## Crystals that contain selenium: volume per atom and density

Calculations with r2SCAN+D3(BJ), run in the unnamed code, provide the volume per atom and density of the 14 crystals that contain selenium listed below. The mean atomic mass is not a result of the calculations but follows directly from the chemical formula.

\begin{tabular}{lrrrr}
\hline
crystal & structure & mean atomic mass (u) & volume per atom (Å³) & density (g/cm³) \\
\hline
ZnHgSeS & P3m1 & 94.25 & 23.766 & 6.6 \\
Sc4Se2SO3 & C2 & 41.78 & 16.531 & 4.2 \\
Pt3TeSe5 & R3 & 123.08 & 21.553 & 9.5 \\
In4TeSeC2 & R3m & 86.23 & 23.307 & 6.1 \\
GaAsTeSe2 & R3m & 86.04 & 23.851 & 6.0 \\
GaInSe2 & Cm & 85.62 & 25.553 & 5.6 \\
InAgGeSe4 & I-4 & 87.31 & 25.982 & 5.6 \\
InSbTe2Se & R3m & 114.15 & 30.137 & 6.3 \\
CdHg4Te4Se & R3m & 150.41 & 33.624 & 7.4 \\
AgAsSe2 & R-3m & 85.18 & 20.978 & 6.7 \\
NiSe2 & CdI2 type & 72.21 & 17.880 & 6.7 \\
SiSe2 & Pa-3 & 62.01 & 19.140 & 5.4 \\
Sn3Se4S2 & C2/m & 81.79 & 25.274 & 5.4 \\
Al2In2Se3S & P3m1 & 69.07 & 26.100 & 4.4 \\
\hline
\end{tabular}

The density is highest for Pt3TeSe5, with 9.5 g/cm³, and lowest for Sc4Se2SO3, with 4.2 g/cm³. As a rule, those crystals whose density is higher also have a mean atomic mass that is higher. Not every pair follows the trend. NiSe2, whose density is higher than that of InAgGeSe4 (6.7 g/cm³ versus 5.6 g/cm³), has a mean atomic mass of 72.21 u, which is lower than the 87.31 u found for InAgGeSe4. Although its atoms are heavier, InAgGeSe4 is the less dense of the two because they take up more room, with a volume per atom of 25.982 Å³ against 17.880 Å³ for NiSe2.